9 films with (100) faces, each with its work function and density of states near the Fermi level. The numbers come from my revPBE calculations in SIESTA. The structures were relaxed beforehand with PBEsol.

| crystal | crystal structure | film | work function (eV) | DOS within 0.2 eV of the Fermi level (states/eV per atom) |
|---|---|---|---|---|
| Cu2NCl(100) | C2 | 7.1 Å | 5.3 | 0.5 |
| NiPtSi2(100) | Pmn2_1 | 14.0 Å | 4.6 | 0.4 |
| Pd2SiGe(100) | Pmn2_1 | 3.5 Å | 4.5 | 0.5 |
| ZrVP(100) | Pnma | 6.6 Å | 4.1 | 0.8 |
| V2Al5(100) | P4/mbm | 13.4 Å | 3.8 | 0.9 |
| HfTiSi2(100) | – | 7 Å, Ti at the surface | 3.4 | 0.6 |
| YTiGe(100) | P4/nmm | 10.0 Å | 2.9 | 1.3 |
| Nb2WMo2(100) | C2/m | 6.5 Å | 2.9 | 1.0 |
| HfTiN(100) | Cmmm | 7.0 Å | 2.9 | 0.7 |

Crystals with a higher density of states near the Fermi level mostly have a smaller work function. One exception: ZrVP(100) has a higher density of states near the Fermi level than HfTiSi2(100), 0.8 states/eV per atom against 0.6 states/eV per atom, but its work function is larger, 4.1 eV against 3.4 eV.